Calculated bulk modulus, formation energy and estimated Vickers hardness for crystals that contain phosphorus

MACE was used to calculate the bulk modulus, formation energy and estimated Vickers hardness of 12 crystals that contain phosphorus with MACE-MPA-0, and the results were entered in the table.

| crystal | structure | bulk modulus (GPa) | formation energy (eV/atom) | estimated Vickers hardness (GPa) |
|---|---|---|---|---|
| B4PN3 | Cm | 242.0 | -0.526 | 20.3 |
| Ga3AsP2 | P3m1 | 77.5 | -0.401 | 6.2 |
| Al3SbP2 | Imm2 | 79.9 | -0.441 | 5.7 |
| Al4As3P | Pmm2 | 87.6 | -0.520 | 5.7 |
| Al4Sb3P | P-43m | 58.1 | -0.236 | 4.4 |
| Al2In2SbAs2P | P1 | 60.5 | -0.295 | 4.0 |
| In4AsP3 | P-43m | 65.1 | -0.234 | 4.0 |
| In3As2P | Imm2 | 59.0 | -0.246 | 3.6 |
| In3As2P | C222 | 58.3 | -0.243 | 3.5 |
| In6As3P2N | P31m | 61.7 | -0.138 | 3.5 |
| In3SbAsP | Pm | 49.9 | -0.167 | 3.0 |
| In7Sb3P4 | R3m | 50.7 | -0.134 | 2.9 |

Crystals with a higher estimated Vickers hardness tended to have a higher bulk modulus as well. Compared with In6As3P2N, Al4Sb3P had a higher estimated Vickers hardness, 4.4 GPa against 3.5 GPa, but a lower bulk modulus, 58.1 GPa against 61.7 GPa, contrary to the tendency. The 7 crystals that contain indium had a mean bulk modulus of 57.9 GPa, the others a mean of 109.0 GPa.